## Computed formation energy, band gap and volume per atom for a set of crystals of space group P1 that contain oxygen

The entries of the following table give the formation energy, band gap and volume per atom of 10 crystals of space group P1 that contain oxygen, as computed with PBE in the unnamed plane-wave code. It is well established that PBE usually gives band gaps smaller than those measured.

```
crystal         formation energy (eV/atom)  band gap (eV)  volume per atom (Å³)
SiGe2SnO8                          −1.8071          2.972                 16.48
Sn4S3O5                            −0.9108          0.233                 16.45
MnZnO2                             −1.3852          0.000                 12.67
ScInSiGeO7                         −2.3631          3.157                 12.62
Al4Ga4SiGe3O20                     −2.2159          3.084                 12.09
Al2Ga2SiGeO10                      −2.3224          3.328                 12.03
ZrHfTi2N4O2                        −1.9603          1.711                 11.75
YAl6InO12                          −2.7867          3.438                 11.10
Sc2Al3CuO8                         −2.8175          1.891                 10.91
V3WO8                              −2.1683          0.000                  9.85
```

The 4 crystals that contain germanium have a mean band gap of 3.135 eV, while the mean for the remaining crystals is 1.212 eV. In these crystals, a larger band gap generally goes along with a lower formation energy. The trend does not hold for every pair. For Al2Ga2SiGeO10 the band gap is 3.328 eV, larger than the 1.891 eV of Sc2Al3CuO8, but the formation energy of Al2Ga2SiGeO10 is −2.3224 eV/atom, which is higher than the −2.8175 eV/atom found for Sc2Al3CuO8.